The entries in the table are the density and volume per atom of 10 elemental crystals, computed with PBE in the unnamed plane-wave code.

```
crystal	structure	density (g/cm³)	volume per atom (Å³)
Mg	I4/mmm	1.8	22.83
Al	Pm-3m	2.2	20.16
B	P6_522	2.3	7.96
C	Imm2	2.6	7.71
C	P-4c2	3.4	5.87
Ti	P6_3/mmc	4.1	19.55
V	fcc	6.1	13.90
Gd	bcc	7.9	33.22
Cu	Cmcm	8.4	12.56
Ir	Pm-3m	18.8	16.98
```

Of the crystals listed, Gd has the largest volume per atom, 33.22 Å³, and C (P-4c2) the smallest, 5.87 Å³. For these crystals, the density and the volume per atom appear to be unrelated. For any crystal, the density is the ratio of the mean atomic mass to the volume per atom. In units of u and Å³, this ratio must be multiplied by 1.6605 to express the density in g/cm³.